### Band gaps of crystals that contain scandium

The band gaps in the following table were computed in the unnamed code with HSEsol, for 9 crystals that contain scandium. Before these calculations, the structures had been relaxed with rVV10. The mean atomic mass is given by the formula alone, so it is not a calculated result.

```
crystal	structure	band gap (eV)	mean atomic mass (u)
ScB2N3	C2/m	0.000	18
ScGe2SbTe5	P3m1	0.634	106
ScGeSbS4	R3m	0.676	53
ScInGeS4	R3m	0.743	52
Sc4Te5Se	Cm	0.975	90
Sc2Ge2Te5	P-3m1	1.098	97
Sc2CCl2	P-3m1	1.601	35
Sc2Ge2O5	P-3m1	1.674	35
ScCl3	R-3	5.005	38
```

Knowing the mean atomic mass of one of these crystals doesn't tell you much about its band gap. ScCl3 has the largest band gap in the table, 5.005 eV, and ScB2N3 the smallest, 0.000 eV.